### Crystals that contain germanium: shear modulus, mean nearest-neighbour distance and bulk modulus

The table lists the shear modulus, mean nearest-neighbour distance and bulk modulus of 14 crystals that contain germanium. All values were calculated with PBEsol in the unnamed code.

| crystal | shear modulus (GPa) | mean nearest-neighbour distance (Å) | bulk modulus (GPa) |
|---|---|---|---|
| Pd6SiGe2 (P-6) | 44.82 | 2.4768 | 178.2 |
| Sr2HfGeO6 (Fm-3m) | 107.50 | 2.0887 | 181.2 |
| Mn3Fe6Si2Ge (Immm) | 76.43 | 2.3816 | 257.4 |
| Ni3PtSi4Ge4 (I4/mmm) | 37.89 | 2.3852 | 140.6 |
| SiGe4Sn3 (P-43m) | 35.18 | 2.5179 | 57.7 |
| Mg2GeSnP4 (I-4) | 27.98 | 2.4065 | 64.3 |
| W4Si3Ge5 (Imm2) | 167.06 | 2.6287 | 205.7 |
| WMoSi2Ge2 (Cmmm) | 173.27 | 2.6229 | 205.4 |
| ZnAu2GeTe4 (I-4) | 18.61 | 2.6505 | 54.9 |
| ZrHfSiGeO8 (I-4) | 98.20 | 1.7876 | 236.6 |
| TaNbGe (I4/mmm) | 45.71 | 2.6523 | 188.1 |
| Mg2Ge2As3P (C2) | 26.04 | 2.4242 | 59.4 |
| Si8GeSn (P1) | 54.95 | 2.3792 | 83.8 |
| TaW2Ge6 (C222) | 116.28 | 2.6274 | 181.1 |

TaNbGe has the largest mean nearest-neighbour distance of the table, 2.6523 Å. ZrHfSiGeO8 has the smallest, 1.7876 Å. In this table, the mean nearest-neighbour distance does not follow the bulk modulus in any clear way.